Formation energy, volume per atom and density of crystals that contain copper

Below you'll find formation energy, volume per atom and density for 10 crystals that contain copper. These are calculated values. I used VASP with PBEsol. The mean atomic mass column comes straight from the formula, not from the calculations.

```
crystal        structure  formation energy (eV/atom)  mean atomic mass (u)  volume per atom (Å³)  density (g/cm³)
Ta2Cu5Rh            Amm2                       0.023                  97.8                  13.3             12.2
Cu2HgSnTe4         I-42m                      −0.119                 119.6                  29.5              6.7
Al5CoCu               Cm                      −0.131                  36.8                  14.0              4.4
LuCu5             P6/mmm                      −0.171                  82.1                  14.0              9.7
CuRhAs             P-62m                      −0.187                  80.5                  14.0              9.5
Ga6Cu2As3PTe4       Fmm2                      −0.269                  82.0                  24.3              5.6
ZnCu2GeSe4           I-4                      −0.343                  72.6                  21.5              5.6
In2CuAgS4            I-4                      −0.468                  66.2                  22.2              4.9
CuSbS2O8              Pm                      −1.238                  31.5                  12.9              4.1
Al3Ga2CuO8            Cm                      −2.299                  29.4                  10.7              4.6
```

Crystals with a higher mean atomic mass mostly have a higher formation energy as well. It's a tendency, not a rule. The trend breaks for Ga6Cu2As3PTe4 and Al5CoCu. Their mean atomic masses are 82.0 u and 36.8 u, their formation energies −0.269 eV/atom and −0.131 eV/atom. So Ga6Cu2As3PTe4 has the higher mean atomic mass but a lower formation energy. Of all these crystals, Ta2Cu5Rh has the highest formation energy and Al3Ga2CuO8 the lowest. The values are 0.023 eV/atom and −2.299 eV/atom.